# Density of states near the Fermi level and work function of films with (001) faces that contain platinum

The table below lists the density of states near the Fermi level and work function of 11 films with (001) faces that contain platinum. I calculated all values with PBEsol in GPAW 26.7.0. For the structures themselves I relied on a prior relaxation with PBE.

| crystal | crystal structure | film | DOS within 0.2 eV of the Fermi level (states/eV per atom) | work function (eV) |
|---|---|---|---|---|
| Cu4Pt(001) | – | 13 Å, Cu at the surface | 0.416 | 4.40 |
| PtSn4(001) | Ccce | 9.8 Å | 0.530 | 4.41 |
| PtGe(001) | Pnma | 9.3 Å | 0.457 | 4.71 |
| PtSi(001) | Pnma | 9.0 Å | 0.401 | 4.85 |
| GaPt(001) | P2_13 | 5.0 Å | 0.452 | 4.88 |
| CoPtSi2(001) | P2_1 | 14.4 Å | 0.352 | 5.04 |
| Pd2Pt(001) | I4/mmm | 17.8 Å | 2.141 | 5.16 |
| Pt3Rh2(001) | – | 10 Å, Rh at the surface | 2.120 | 5.25 |
| VPt2(001) | Immm | 16.8 Å | 1.048 | 5.30 |
| Pt(001) | fcc | 21.8 Å | 1.939 | 5.75 |
| Pd3Pt2(001) | – | 10 Å, Pt at the surface | 2.157 | 5.78 |

As a rule, where the work function is larger, the density of states near the Fermi level is higher too. Not every pair fits. The density of states near the Fermi level of CoPtSi2(001) is lower than that of PtSn4(001) (0.352 states/eV per atom against 0.530 states/eV per atom), although the work function of CoPtSi2(001) is larger (5.04 eV against 4.41 eV). Compare Pt3Rh2(001) and VPt2(001): almost equal in work function, at 5.25 eV and 5.30 eV, yet far apart in density of states near the Fermi level, at 2.120 states/eV per atom and 1.048 states/eV per atom.